Calculated band gaps for crystals that contain barium

Calculated with HSE06@PBE in GPAW 26.7.0: band gaps for 8 crystals that contain barium. The input structures are r2SCAN relaxed structures. Mean atomic mass is taken from the formula alone. These calculations do not show whether all of these crystals can be made. Some exist only on paper.

\begin{tabular}{lrr}
\hline
crystal & band gap (eV) & mean atomic mass (u) \\
\hline
Ba2LuTaO6 (P4/mmm) & 2.816 & 72.66 \\
BaSrHN (Cm) & 2.853 & 59.99 \\
BaCaSn2O6 (P4/mmm) & 2.993 & 51.08 \\
BaNaHfBiO6 (F-43m) & 3.208 & 64.38 \\
BaCSNCl (P2\_1/m) & 5.277 & 46.17 \\
Ba3CaTa2O9 (P6\_3/mmc) & 5.433 & 63.86 \\
BaSnF6 (R-3) & 7.741 & 46.25 \\
BaCaF4 (P4/mmm) & 8.302 & 42.23 \\
\hline
\end{tabular}

The largest band gap belongs to BaCaF4 (8.302 eV), the smallest band gap to Ba2LuTaO6 (2.816 eV). Crystals with a higher mean atomic mass mostly have a smaller band gap, with some exceptions. BaNaHfBiO6 and BaSrHN go against this: BaNaHfBiO6 has the higher mean atomic mass (64.38 u against 59.99 u) but the larger band gap (3.208 eV against 2.853 eV). Ba3CaTa2O9 and BaCaSn2O6 give another counterexample. The mean atomic mass of Ba3CaTa2O9, 63.86 u, is higher than the 51.08 u of BaCaSn2O6, while the band gap of Ba3CaTa2O9, 5.433 eV, is larger than the 2.993 eV of BaCaSn2O6. Band gap averages 3.612 eV over the 4 crystals that contain oxygen and 6.043 eV over the remaining ones.